Calculated values only: densities of states near the Fermi level of 8 crystals of space group P6_3/mmc, obtained with CP2K 2026.2 at the PBE level. The crystal structures were relaxed beforehand with PBEsol. The column for mean atomic mass is taken from the formula of each crystal.

| crystal | mean atomic mass (u) | DOS within 0.2 eV of the Fermi level (states/eV per atom) |
|---|---|---|
| InAu2 | 169.6 | 0.240 |
| Ta3Sn | 165.4 | 1.049 |
| Hf2CS | 100.3 | 0.171 |
| Nb3Sn | 99.4 | 1.195 |
| V3Sn | 67.9 | 1.288 |
| ZrP | 61.1 | 0.276 |
| Al | 27.0 | 0.395 |
| Li3Ni | 19.9 | 0.354 |

The density of states near the Fermi level ranges from 0.171 states/eV per atom for Hf2CS to 1.288 states/eV per atom for V3Sn. For these entries, density of states near the Fermi level and mean atomic mass appear unrelated. Series with one element replaced by the next heavier one in its group: V3Sn 1.288 states/eV per atom, Nb3Sn 1.195 states/eV per atom, Ta3Sn 1.049 states/eV per atom. The density of states near the Fermi level decreases at each step. The 3 crystals that contain tin have a mean density of states near the Fermi level of 1.177 states/eV per atom. The others average 0.287 states/eV per atom.